### Calculated Poisson's ratio and density for crystals of the CsCl type

Using VASP at the optB88-vdW level, we calculated the Poisson's ratio and density of 10 crystals of the CsCl type. The values are listed below.

| crystal | Poisson's ratio | density (g/cm³) |
|---|---|---|
| AlCo | 0.25 | 6.203 |
| ScAl | 0.29 | 3.120 |
| ScCd | 0.30 | 5.999 |
| MnRh | 0.31 | 9.477 |
| AlNi | 0.31 | 5.909 |
| MgAg | 0.32 | 6.041 |
| NbMo | 0.34 | 9.340 |
| MgAu | 0.34 | 10.309 |
| FeRh | 0.34 | 9.763 |
| TaMo | 0.34 | 13.665 |

For the 3 crystals that contain aluminium, the mean Poisson's ratio comes to 0.28. For all other crystals it is 0.33. The density and the Poisson's ratio broadly move together. A crystal with a higher density will usually have a higher Poisson's ratio, though not always. The trend does not hold everywhere. Compare AlCo and AlNi, with a density of 6.203 g/cm³ and 5.909 g/cm³ respectively. Although AlCo has the higher density, its Poisson's ratio of 0.25 is lower than the 0.31 found for AlNi.